# Values of density and density of states near the Fermi level for crystals that contain tantalum

The table below lists the density and density of states near the Fermi level of 15 crystals that contain tantalum, calculated with r2SCAN+D3(BJ) in the unnamed code. Values of the mean atomic mass come from the chemical formula alone and are not outputs of the calculations.

<table>
<tr><th>crystal</th><th>structure</th><th>density (g/cm³)</th><th>DOS within 0.2 eV of the Fermi level (states/eV per atom)</th><th>mean atomic mass (u)</th></tr>
<tr><td>TaVS5</td><td>Pmm2</td><td>3.83</td><td>0.210</td><td>56.03</td></tr>
<tr><td>TaAl5</td><td>R32</td><td>5.57</td><td>0.196</td><td>52.64</td></tr>
<tr><td>TaMoS4</td><td>P-6m2</td><td>6.00</td><td>0.388</td><td>67.52</td></tr>
<tr><td>TaWMoS6</td><td>P3m1</td><td>6.59</td><td>0.254</td><td>72.57</td></tr>
<tr><td>TaS2</td><td>CdI2 type</td><td>7.01</td><td>0.510</td><td>81.69</td></tr>
<tr><td>TaMoSe4</td><td>P-6m2</td><td>7.73</td><td>0.393</td><td>98.80</td></tr>
<tr><td>HfTaSe4</td><td>P-6m2</td><td>8.03</td><td>0.431</td><td>112.55</td></tr>
<tr><td>TaTeS</td><td>R3m</td><td>8.14</td><td>0.851</td><td>113.54</td></tr>
<tr><td>TaSe2</td><td>P6_3/mmc</td><td>8.43</td><td>0.764</td><td>112.96</td></tr>
<tr><td>TaWAs2Cl2</td><td>P-6m2</td><td>8.55</td><td>0.538</td><td>97.59</td></tr>
<tr><td>TaNb3B4</td><td>Pm-3m</td><td>8.67</td><td>0.205</td><td>62.86</td></tr>
<tr><td>LiZrTa</td><td>P6_3/mmc</td><td>8.71</td><td>1.380</td><td>93.04</td></tr>
<tr><td>TiTaNb2N4</td><td>P3m1</td><td>9.54</td><td>0.261</td><td>58.83</td></tr>
<tr><td>TaNbC2</td><td>R-3m</td><td>11.17</td><td>0.324</td><td>74.47</td></tr>
<tr><td>Ta5Te2</td><td>I4/mmm</td><td>13.16</td><td>0.617</td><td>165.71</td></tr>
</table>

The highest density of states near the Fermi level belongs to LiZrTa (1.380 states/eV per atom), the lowest to TaAl5 (0.196 states/eV per atom). As a rule, though with some exceptions, the density of states near the Fermi level is higher for crystals whose mean atomic mass is higher. Against this tendency, the density of states near the Fermi level of HfTaSe4 is lower than that of LiZrTa, 0.431 states/eV per atom as opposed to 1.380 states/eV per atom, even though HfTaSe4 has the higher mean atomic mass of the two (112.55 u as opposed to 93.04 u). Taken as a group, the 3 crystals that contain niobium average 0.263 states/eV per atom in density of states near the Fermi level. The others average 0.544 states/eV per atom.